Calculated maximum atomic spin moment and gap between filled and empty levels of point defects in crystals that contain oxygen

The maximum atomic spin moment and gap between filled and empty levels of 6 point defects in crystals that contain oxygen follow, all computed in GPAW 26.7.0 with PBE0@PBE. These calculations use structures relaxed earlier with r2SCAN.

| crystal | crystal structure | defect | max. spin moment of an atom (μB) | gap between filled and empty levels (eV) |
|---|---|---|---|---|
| Al2O3 | R-3 | N-doped, cell of 40 atoms | 0.262 | 3.7 |
| Cs3TaO8 | I-42m | Cl-doped, cell of 24 atoms | 0.308 | 3.5 |
| BAsO4 | I-4 | B-on-As antisite, cell of 30 atoms | 0.281 | 3.2 |
| ZrHf3O8 | Amm2 | Hf vacancy (site 1 of 2), cell of 23 atoms | 0.439 | 2.6 |
| YNbO4 | P2/c | W-doped, cell of 24 atoms | 0.635 | 2.1 |
| LuYTa2O8 | C2 | Ta interstitial, cell of 25 atoms | 0.331 | 1.8 |

At the top in gap between filled and empty levels stands N-doped Al2O3 with 3.7 eV, at the bottom the Ta interstitial in LuYTa2O8 with 1.8 eV. Across the table, maximum atomic spin moments and gaps between filled and empty levels mostly move in opposite directions. Exceptions exist, among them Cl-doped Cs3TaO8 and the B-on-As antisite in BAsO4. The maximum atomic spin moment of Cl-doped Cs3TaO8 is larger (0.308 μB versus 0.281 μB), while its gap between filled and empty levels is larger (3.5 eV versus 3.2 eV).